# Crystals of space group P3m1 that contain tin: density, mean nearest-neighbour distance and formation energy

We ran PBE calculations in VASP 6.6.1 for 8 crystals of space group P3m1 that contain tin. The table shows the resulting density, mean nearest-neighbour distance and formation energy. Mean atomic masses were not calculated. They were taken from the formulas.

```
crystal,density (g/cm³),mean atomic mass (u),mean nearest-neighbour distance (Å),formation energy (eV/atom)
AuSn,10.40,157.8,2.89,-0.0222
Si6SnPb9,6.77,134.5,2.75,0.4183
Ge2SnPb,6.20,117.8,2.72,0.1696
HfGe3Sn4,5.75,108.9,2.69,0.2410
Si5Sn7,4.58,80.9,2.61,0.1705
Ni2CuSn,9.21,74.9,2.57,-0.1093
MgSnAs2,4.24,73.2,2.61,-0.2563
Si3Sn2C5,4.96,38.2,1.96,0.3178
```

The highest density in the table belongs to AuSn, at 10.40 g/cm³. The lowest belongs to MgSnAs2, at 4.24 g/cm³. Crystals with a higher mean atomic mass mostly have a higher density as well. Ge2SnPb breaks the pattern when set beside Ni2CuSn. Its mean atomic mass is higher (117.8 u against 74.9 u). Its density, however, is lower (6.20 g/cm³ against 9.21 g/cm³). The atoms of Ge2SnPb are heavier than those of Ni2CuSn. Even so, Ge2SnPb is less dense. Each atom of Ge2SnPb takes up 31.6 Å³, while each atom of Ni2CuSn takes up 13.5 Å³. The larger volume per atom fully accounts for the lower density.